## Minimum direct gaps of crystals that contain selenium

We used GPAW 26.7.0 with GLLB-SC to calculate the minimum direct gaps of 14 crystals that contain selenium, and the table summarizes what came out. The crystal structures had been relaxed beforehand with r2SCAN+D3(BJ). Unlike the other columns, the mean atomic mass comes straight from the chemical formula and was not calculated.

```
crystal     structure  minimum direct gap (eV)  mean atomic mass (u)
W2Se3S           C2/m                    1.819                   106
InSe              R3m                    1.009                    97
HfSeS          P2_1/m                    1.706                    97
TiPt2Se4S2         Cm                    0.966                    91
W2SeS3         Pmn2_1                    1.913                    90
W2SeS3           Pmm2                    1.629                    90
Ga2TeSe          P3m1                    0.962                    87
Sn2Se3S          P2/m                    1.636                    84
Sn3Se4S2           R3                    1.848                    82
GaSe             C2/m                    2.265                    74
Sn3Se2S4         C2/m                    1.857                    71
Sn2SeS3          C2/m                    1.900                    69
Ga2SeS         P6_3mc                    2.329                    63
AlSe             C2/m                    3.359                    53
```

As a rule, though not in every case, the crystals with a higher mean atomic mass are those with a smaller minimum direct gap. W2Se3S and Ga2TeSe go against this tendency: with a mean atomic mass of 106 u, W2Se3S exceeds Ga2TeSe (87 u) in this respect, yet its minimum direct gap, 1.819 eV, is larger than that of Ga2TeSe, 0.962 eV. The largest minimum direct gap in the table belongs to AlSe, at 3.359 eV, while Ga2TeSe has the smallest, at 0.962 eV.